For 17 films that contain antimony, the surface energy, work function and density of states near the Fermi level were calculated with PBEsol, using GPAW. The results are collected in the table that follows.

```
crystal          crystal structure    film  surface energy (J/m²)  work function (eV)  DOS within 0.2 eV of the Fermi level (states/eV per atom)
TiFeSb(110)           half-Heusler   6.2 Å                   1.75                4.22                                                       0.88
GaPd2Sb(100)                Pmn2_1   7.5 Å                   1.15                4.63                                                       0.43
TiSb2(101)                  I4/mcm   4.3 Å                   1.09                4.53                                                       0.94
Cr3NiSb4(10-10)              P-3m1  10.3 Å                   1.08                4.75                                                       0.61
TiGaSb(100)                   Fdd2   5.3 Å                   0.92                4.45                                                       0.79
Ni3Sn2Sb2(001)                C2/m  15.4 Å                   0.87                4.48                                                       0.51
CoCuSbAs(11-20)               P3m1   3.8 Å                   0.81                4.47                                                       0.64
VGe2Sb(11-20)                  R3m   5.5 Å                   0.71                4.27                                                       0.52
Ba2BiSb2(001)                 Immm  15.0 Å                   0.71                1.50                                                       0.50
Cr2SbTe(11-20)               P-6m2   4.0 Å                   0.69                4.55                                                       0.61
CoAuSb4(110)                  P2/m  12.7 Å                   0.67                4.68                                                       0.37
ZnSnSb2(11-20)                 R3m   6.7 Å                   0.53                4.88                                                       0.48
AlBSbN(11-20)                  R3m  10.2 Å                   0.52                4.16                                                       0.13
InSb(100)                    I-4m2  17.4 Å                   0.47                4.24                                                       0.43
Sb2AsS2(110)                  C2/m   3.7 Å                   0.44                4.91                                                       0.16
MgIn2Sb(010)                    Cm   8.2 Å                   0.41                3.98                                                       0.39
GaInBiSb(11-20)                R3m   6.8 Å                   0.41                4.44                                                       0.12
```

In this table, the work function and the surface energy show no clear relation to each other. Similar work functions of 4.22 eV and 4.24 eV conceal a clear difference in surface energy between TiFeSb(110) and InSb(100): 1.75 J/m² compared with 0.47 J/m². The largest work function in the table belongs to Sb2AsS2(110) (4.91 eV), the smallest to Ba2BiSb2(001) (1.50 eV).